We report the density of states near the Fermi level, substitution energy and change in volume per atom of 10 selenium-doped crystals, calculated at the HSE06 level with the unnamed plane-wave code.

```
crystal    crystal structure                      defect  DOS within 0.4 eV of the Fermi level (states/eV per atom)  substitution energy (eV)  change in volume (%)
GaTe               rock salt  Se-doped, cell of 32 atoms                                                       0.34                     -0.17                -1.135
In7Sb2As5               C2/m  Se-doped, cell of 28 atoms                                                       0.39                     -1.47                -0.954
ZrTe                 WC type  Se-doped, cell of 36 atoms                                                       0.14                     -0.66                -0.882
Zr2S               CdI2 type  Se-doped, cell of 27 atoms                                                       0.33                      0.96                 0.961
Cu2GeS3                 Imm2  Se-doped, cell of 30 atoms                                                       0.01                      0.28                 1.090
Ba2IrO4               I4/mmm  Se-doped, cell of 35 atoms                                                       0.27                      2.65                 4.320
La2CuO4               I4/mmm  Se-doped, cell of 35 atoms                                                       0.24                      5.65                 4.404
Ti2AlN              P6_3/mmc  Se-doped, cell of 32 atoms                                                       0.34                      5.04                 4.480
Ti2InN              P6_3/mmc  Se-doped, cell of 32 atoms                                                       0.38                      3.89                 4.914
Ti2N                I4_1/amd  Se-doped, cell of 30 atoms                                                       0.34                      5.07                 5.090
```

The change in volume per atom and the substitution energy broadly rise together: where the change in volume per atom is larger, the substitution energy is mostly higher. Compare Se-doped Ti2InN and Se-doped La2CuO4: the change in volume per atom is larger for Se-doped Ti2InN (4.914 % against 4.404 %), while the substitution energy of Se-doped Ti2InN is lower (3.89 eV against 5.65 eV). Se-doped Ba2IrO4 and Se-doped La2CuO4 have nearly the same change in volume per atom (4.320 % and 4.404 %) but clearly different substitution energies (2.65 eV and 5.65 eV).

The defects are neutral, and their energies refer to atoms exchanged with the pure elements.